For this numerical experiment the minimum direct gap, Poisson's ratio and Debye temperature of 7 crystals that contain oxygen were calculated with PBE, using Quantum ESPRESSO 7.5, and the results are collected in the following table.

```
crystal              minimum direct gap (eV)  Poisson's ratio  elastic Debye temperature (K)
LaOF (half-Heusler)                    4.938            0.324                          371.2
SrMoGeO6 (P312)                        2.006            0.320                          397.3
PbTiO3 (P4mm)                          2.891            0.244                          316.5
LiNbO3 (R3c)                           3.566            0.271                          528.6
Na2ZnGeO4 (C2/m)                       1.899            0.263                          539.6
Ba2NbAlO6 (P4/mmm)                     0.863            0.231                          562.3
TiO2 (rutile)                          1.854            0.278                          773.2
```

On the whole, the Debye temperature is lower where the minimum direct gap is larger, even if not every pair of crystals follows this pattern. An exception to the trend appears when LaOF is compared with PbTiO3. The minimum direct gap of LaOF, 4.938 eV, is larger than that of PbTiO3, 2.891 eV, and still its Debye temperature is higher, 371.2 K against 316.5 K. The calculated minimum direct gap reaches its largest value for LaOF, namely 4.938 eV, and its smallest for Ba2NbAlO6, namely 0.863 eV.

It should be kept in mind that such calculations cannot tell whether each of these crystals can be made, and several are known only on paper.